Calculated density of states near the Fermi level and Fermi velocity for crystals of two elements

Here are 9 crystals of two elements with their density of states near the Fermi level and Fermi velocity. These values come from PBEsol calculations run in GPAW with local orbitals. Before these calculations, the structures had been relaxed with a different method, PBE. The mean atomic mass column needs no calculation at all, since the formula fixes it.

| crystal | DOS within 0.2 eV of the Fermi level (states/eV per atom) | mean atomic mass (u) | mean Fermi velocity (×10⁵ m/s) |
|---|---|---|---|
| AlCu3 (Fm-3m) | 0.27 | 54 | 12.1 |
| Cu3Pt (Fm-3m) | 0.32 | 96 | 7.6 |
| BaSn (Cmcm) | 0.43 | 128 | 3.5 |
| BeCo (CsCl type) | 0.92 | 34 | 3.6 |
| TiCo (CsCl type) | 0.98 | 53 | 3.2 |
| TiPt (Pmma) | 1.02 | 121 | 3.3 |
| Fe3Pt (Cu3Au type) | 1.13 | 91 | 3.0 |
| CoCu3 (Fm-3m) | 1.46 | 62 | 1.7 |
| CoRu (CsCl type) | 1.80 | 80 | 3.1 |

The highest density of states near the Fermi level in the table belongs to CoRu (1.80 states/eV per atom). The lowest belongs to AlCu3 (0.27 states/eV per atom). Looking down the columns, crystals with a higher density of states near the Fermi level usually show a lower Fermi velocity. Compare BeCo with BaSn. Although BeCo has the higher density of states near the Fermi level, 0.92 states/eV per atom against 0.43 states/eV per atom, its Fermi velocity of 3.6 ×10⁵ m/s is higher than that of BaSn, 3.5 ×10⁵ m/s. Averaged over the 4 crystals that contain cobalt, the density of states near the Fermi level comes to 1.29 states/eV per atom, compared with 0.63 states/eV per atom for the remaining ones.